This table lists the effective hole mass, minimum direct gap and effective electron mass of 6 crystals that contain tellurium. All values were calculated with MGGAC in VASP. The crystal structures were relaxed beforehand, with PBEsol.

\begin{tabular}{lrrrr}
\hline
crystal & structure & hole mass (mₑ) & minimum direct gap (eV) & electron mass (mₑ) \\
\hline
Mg2ZnHgTe4 & Cm & 0.500 & 2.1 & 0.22 \\
Mg2ZnPbTe4 & Cm & 0.580 & 2.2 & 0.37 \\
NbCu3Te3Se & R3m & 0.421 & 1.7 & 1.06 \\
NbAg3Te3Se & R3m & 0.460 & 1.7 & 1.15 \\
NbAu3Te3Se & R3m & 0.325 & 1.5 & 1.18 \\
Li3NbTe3Se & R3m & 1.104 & 2.4 & 1.46 \\
\hline
\end{tabular}

Now compare minimum direct gap and effective hole mass. Crystals with a larger minimum direct gap mostly have a larger effective hole mass as well. This is a tendency, not a strict rule. Start with the extremes. Li3NbTe3Se has the largest minimum direct gap in the table, at 2.4 eV. NbAu3Te3Se has the smallest, at 1.5 eV.